**Mean nearest-neighbour distance and density of states near the Fermi level of crystals of three elements**

This table holds calculated mean nearest-neighbour distance and density of states near the Fermi level of 12 crystals of three elements. Method: PBE+D3, program: VASP 6.6.1.

| crystal | structure | mean nearest-neighbour distance (Å) | DOS within 0.2 eV of the Fermi level (states/eV per atom) |
|---|---|---|---|
| CaAuBi | half-Heusler | 2.9789 | 0.123 |
| Ga2AsN | P3m1 | 2.1052 | 0.138 |
| AgInTe2 | R3m | 2.7627 | 0.178 |
| Cu6SnSb | Pmm2 | 2.6145 | 0.211 |
| CaCdPb | P-62m | 3.0984 | 0.218 |
| Zn2CuAu | Heusler | 2.6465 | 0.240 |
| Zn2AgAu | Heusler | 2.7340 | 0.241 |
| SrAg2Si2 | I4/mmm | 2.6375 | 0.285 |
| Ga2SbN | P3m1 | 2.1617 | 0.352 |
| CsCuCl3 | cubic perovskite | 2.6908 | 0.361 |
| Cu2TeS | P4mm | 2.3778 | 0.609 |
| CaHgBi | half-Heusler | 3.1150 | 0.684 |

Of all crystals here, CaHgBi has the highest density of states near the Fermi level and CaAuBi the lowest. Sorting by the mean nearest-neighbour distance leaves the density of states near the Fermi level without a clear pattern. A similar mean nearest-neighbour distance need not mean a similar density of states near the Fermi level. CaCdPb has 3.0984 Å and 0.218 states/eV per atom, CaHgBi has 3.1150 Å and 0.684 states/eV per atom.